Results for volume per atom, formation energy and density of crystals that contain germanium

Below, 6 crystals that contain germanium are listed together with their volume per atom, formation energy and density, which were obtained from r2SCAN calculations in GPAW.

| crystal | structure | volume per atom (Å³) | formation energy (eV/atom) | density (g/cm³) |
|---|---|---|---|---|
| TaSiGe2 | P-4m2 | 23.4 | 0.63 | 6.274 |
| Mo2SiGe3 | Pm | 15.3 | −0.23 | 7.924 |
| TiCu4GeSe3S3 | Cm | 20.0 | −0.59 | 4.901 |
| TiGe2 | Immm | 15.9 | −0.24 | 6.711 |
| Pd2Pt2Si3Ge | Pm | 15.4 | −0.56 | 10.266 |
| Si2Ge9Sn | Cm | 23.2 | 0.05 | 4.932 |

Where the density is higher, the volume per atom is mostly smaller. This tendency is not followed by TaSiGe2 and TiCu4GeSe3S3. Although TaSiGe2 has the higher density (6.274 g/cm³, compared with 4.901 g/cm³ for TiCu4GeSe3S3), its volume per atom of 23.4 Å³ is larger than the 20.0 Å³ of TiCu4GeSe3S3.

The higher density of TaSiGe2 compared with TiCu4GeSe3S3 is accounted for by its mean atomic mass of 88.6 u, against 59.0 u. As density is mean atomic mass over volume per atom, this difference in mass more than offsets the larger volume per atom of TaSiGe2. The largest volume per atom in the table is found for TaSiGe2 (23.4 Å³), the smallest for Mo2SiGe3 (15.3 Å³).